## Table of change in volume per atom and distance to the site's neighbours for point defects in crystals that contain selenium

The table lists the change in volume per atom and distance to the site's neighbours of 16 point defects in crystals that contain selenium, calculated with LDA in SIESTA 5.4.2.

| crystal | crystal structure | defect | change in volume (%) | mean distance to neighbours (Å) |
|---|---|---|---|---|
| Sb2TeSe2 | R3m | 25% Bi | -0.41 | 2.9978 |
| Pb5SeS4 | Immm | 12.5% P | -1.09 | 2.8826 |
| Ge4Se3S | Pm | 8.33% Bi | 1.08 | 2.7990 |
| Li2HfPbSe4 | Pmm2 | Sb-doped, cell of 32 atoms | -1.88 | 2.7297 |
| Cd3TeSeS | P3m1 | Sb-doped, −1.5% biaxial strain in the (0001) plane, cell of 24 atoms | 0.46 | 2.7095 |
| WMoTeSe3 | P3m1 | Sb-doped, cell of 24 atoms | 4.17 | 2.6980 |
| MgZnSe2 | P3m1 | 5.56% Sb | 1.41 | 2.6823 |
| MoSe2 | P6_3/mmc | 12.5% Au | 1.81 | 2.6727 |
| InSe | R3m | 12.5% Ir | -6.66 | 2.6098 |
| ScNbSe2S2 | P3m1 | 25% Cl | 1.01 | 2.6073 |
| HfSe2 | CdI2 type | 25% P, −3% biaxial strain in the (0001) plane | -2.83 | 2.5574 |
| Zn3HgSe2S2 | Amm2 | 25% Sb | 4.63 | 2.5567 |
| Sn5Se7S3 | P3m1 | 14.3% P | -2.95 | 2.5424 |
| Hf2TiSe3S3 | P3m1 | 8.33% As | 0.15 | 2.5099 |
| NbWSe4 | P-6m2 | V-doped, cell of 24 atoms | -0.34 | 2.4986 |
| Mg3ZnCd2Se6 | Cm | 16.7% P | -1.33 | 2.4869 |

Zn3HgSe2S2 with 25% Sb has the largest change in volume per atom, 4.63 %, while InSe with 12.5% Ir has the smallest, -6.66 %. No clear connection between the change in volume per atom and the distance to the site's neighbours appears in these data.